Table of maximum atomic spin moment and formation energy for crystals that contain nickel

The maximum atomic spin moment and formation energy shown here for 10 crystals that contain nickel are calculated values. VASP 6.6.1 was used, with PBEsol as the method. Unlike the other columns, the mean atomic mass follows directly from the formula.

| crystal | structure | max. spin moment of an atom (μB) | mean atomic mass (u) | formation energy (eV/atom) |
|---|---|---|---|---|
| CaNiCl5 | C2/c | 0.17 | 39.4 | -1.27 |
| AlInCoNi | I4/mmm | 0.61 | 64.9 | -0.26 |
| Li2CoNiO4 | Imma | 0.79 | 24.4 | -1.48 |
| MgTi2NiO6 | R3 | 1.49 | 27.5 | -2.62 |
| In3Co3Ni2Pd4 | P3m1 | 1.76 | 88.7 | -0.06 |
| MnAl4NiRu2 | Cmmm | 2.05 | 53.0 | -0.57 |
| Al3Fe2Ni3 | Amm2 | 2.46 | 46.1 | -0.45 |
| Fe4Co3Ni | Pmm2 | 2.52 | 57.4 | 0.07 |
| Fe7Ni | Pmmm | 2.55 | 56.2 | 0.03 |
| Fe3NiPtIr | P4mm | 2.95 | 102.3 | 0.04 |

When the crystals are compared by maximum atomic spin moment, those with the larger values are mostly found to have a higher formation energy too. This does not hold for every pair. MgTi2NiO6 has a larger maximum atomic spin moment than CaNiCl5 (1.49 μB against 0.17 μB), but a lower formation energy (-2.62 eV/atom against -1.27 eV/atom). Of all crystals in the table, CaNiCl5 has the smallest maximum atomic spin moment (0.17 μB) and Fe3NiPtIr the largest (2.95 μB). Averaged over the 4 crystals that contain iron, the maximum atomic spin moment is 2.62 μB. For the remaining crystals, the average is 1.15 μB.